# Maximum shift of a host atom and outward shift of the neighbours for a set of point defects in crystals that contain aluminium

The table lists the maximum shift of a host atom and outward shift of the neighbours of 11 point defects in crystals that contain aluminium, calculated with PBEsol in VASP.

```
crystal     crystal structure                                                                         defect  max. shift of a host atom (Å)  mean outward shift of neighbours (Å)
MnAlCu2               Heusler                                            Cu-on-Mn antisite, cell of 32 atoms                           0.01                                 −0.01
Al5GaN6                  P3m1                                      N vacancy (site 1 of 6), cell of 47 atoms                           0.04                                 −0.01
Al4GaN5                   R3m                              Ga-on-Al antisite (site 2 of 4), cell of 40 atoms                           0.05                                  0.04
Al5InN6                  P2/m                                     Al vacancy (site 3 of 3), cell of 23 atoms                           0.11                                  0.09
AlGa2InSb4               Pmm2  Al-on-In antisite, −2.25% biaxial strain in the (100) plane, cell of 32 atoms                           0.12                                 −0.11
AlInHgTe4                 I-4                                            Al-on-In antisite, cell of 35 atoms                           0.16                                 −0.16
Al5GaP6                  P3m1                                     Al vacancy (site 3 of 5), cell of 35 atoms                           0.19                                 −0.17
AlGa5N6                  P3m1                                                   Al vacancy, cell of 47 atoms                           0.25                                  0.23
AlSb                        –                                            Al vacancy, sheet, cell of 35 atoms                           0.27                                 −0.18
Al2GaAs2P                P3m1                                    As vacancy (next to 4 Al), cell of 23 atoms                           0.31                                 −0.22
AlGaInAs3                Imm2                           As vacancy (next to 2 Al and 2 Ga), cell of 29 atoms                           0.59                                 −0.20
```

The data show a general trend of maximum shift of a host atom falling with increasing outward shift of the neighbours. The Al vacancy in AlGa5N6 deviates from this trend: its outward shift of the neighbours (0.23 Å) exceeds that of the Cu-on-Mn antisite in MnAlCu2 (−0.01 Å), yet its maximum shift of a host atom (0.25 Å) is larger than that of the Cu-on-Mn antisite in MnAlCu2 (0.01 Å). The tendency is also broken by the Al vacancy in Al5InN6 relative to the N vacancy in Al5GaN6: outward shift of the neighbours of 0.09 Å against −0.01 Å, but maximum shift of a host atom of 0.11 Å against 0.04 Å, so the maximum shift of a host atom of the Al vacancy in Al5InN6 is larger despite its larger outward shift of the neighbours. The maximum shift of a host atom ranges from 0.01 Å for the Cu-on-Mn antisite in MnAlCu2 to 0.59 Å for the As vacancy in AlGaInAs3.